**Crystals that contain platinum: density of states near the Fermi level, density and mean nearest-neighbour distance from calculation**

This table reports the density of states near the Fermi level, density and mean nearest-neighbour distance of 13 crystals that contain platinum, calculated with rev-vdW-DF2 using CP2K. Mean atomic masses were obtained from the formulas and are not outputs of the calculations.

| crystal | structure | DOS within 0.2 eV of the Fermi level (states/eV per atom) | density (g/cm³) | mean nearest-neighbour distance (Å) | mean atomic mass (u) |
|---|---|---|---|---|---|
| PtSnSe2S2 | C2/m | 0.046 | 6.613 | 2.495 | 89.3 |
| TaPtS4 | P2/m | 0.554 | 7.114 | 2.438 | 84.0 |
| TaPtS4 | C2/m | 0.548 | 7.130 | 2.439 | 84.0 |
| PtWS4 | P-6m2 | 0.506 | 7.505 | 2.434 | 84.5 |
| PtReS4 | P2/m | 0.544 | 7.777 | 2.391 | 84.9 |
| PdPtSi2 | Pmn2_1 | 0.241 | 9.751 | 2.445 | 89.4 |
| InPt2P | Pmn2_1 | 0.323 | 12.760 | 2.485 | 134.0 |
| LuPtBi | half-Heusler | 0.078 | 12.978 | 2.887 | 193.0 |
| BaPt2 | cubic Laves | 0.619 | 13.474 | 3.007 | 175.8 |
| YPt2 | cubic Laves | 0.572 | 14.156 | 2.864 | 159.7 |
| Pt6Si2Ge | P-6 | 0.207 | 15.819 | 2.482 | 144.4 |
| GaPt2 | P-62m | 0.509 | 16.738 | 2.655 | 153.3 |
| CdPt3 | Cu3Au type | 1.021 | 17.732 | 2.848 | 174.4 |

There is a general tendency for the mean nearest-neighbour distance to be larger where the mean atomic mass is higher. An exception is PtReS4: its mean atomic mass (84.9 u) is higher than that of TaPtS4 (C2/m) (84.0 u), yet its mean nearest-neighbour distance, 2.391 Å, is smaller than that of TaPtS4 (C2/m) (2.439 Å). At the upper end of the range of mean nearest-neighbour distance lies BaPt2 with 3.007 Å, and at the lower end PtReS4 with 2.391 Å.